## Computed elastic constant C33, elastic constant C12 and formation energy in crystals of space group R3m that contain tin

The table below lists the elastic constant C33, elastic constant C12 and formation energy of 16 crystals of space group R3m that contain tin, which I calculated with PBEsol in the unnamed plane-wave code.

| crystal | C33 (GPa) | C12 (GPa) | formation energy (eV/atom) |
|---|---|---|---|
| Sn4Te3Se | 51 | 18.63 | -0.31 |
| InAgSn | 79 | 52.86 | 0.05 |
| SnPbSeS | 83 | 29.15 | -0.50 |
| CdSnSeS | 85 | 51.20 | -0.47 |
| Si3Ge2Sn3 | 129 | 40.55 | 0.12 |
| CuAgSn | 146 | 76.14 | 0.16 |
| Si7Sn3 | 149 | 44.13 | 0.13 |
| ZrNbSn2O6 | 151 | 119.62 | -2.22 |
| AgAuSn | 153 | 74.14 | 0.01 |
| Hf2GeSn | 183 | 66.29 | -0.01 |
| ZrTiSnPbO6 | 194 | 115.83 | -2.43 |
| Zn3CdSiSnO8 | 218 | 151.32 | -1.63 |
| Mg3CdSiSnO8 | 243 | 115.07 | -2.25 |
| Ge2SnN4 | 431 | 125.09 | 0.02 |
| TiSi8SnC10 | 473 | 114.89 | -0.06 |
| Si8GeSnC10 | 506 | 107.84 | -0.03 |

- In terms of elastic constant C12, Zn3CdSiSnO8 was at the top with 151.32 GPa and Sn4Te3Se at the bottom with 18.63 GPa.
- Crystals with a higher elastic constant C12 mostly had a higher elastic constant C33 as well.
- One exception was ZrNbSn2O6: its elastic constant C12 was higher than that of Si8GeSnC10 (119.62 GPa against 107.84 GPa), yet its elastic constant C33 was lower (151 GPa against 506 GPa).
- Averaged over the 3 crystals that contain selenium, the elastic constant C12 was 32.99 GPa. For the others the mean was 92.60 GPa.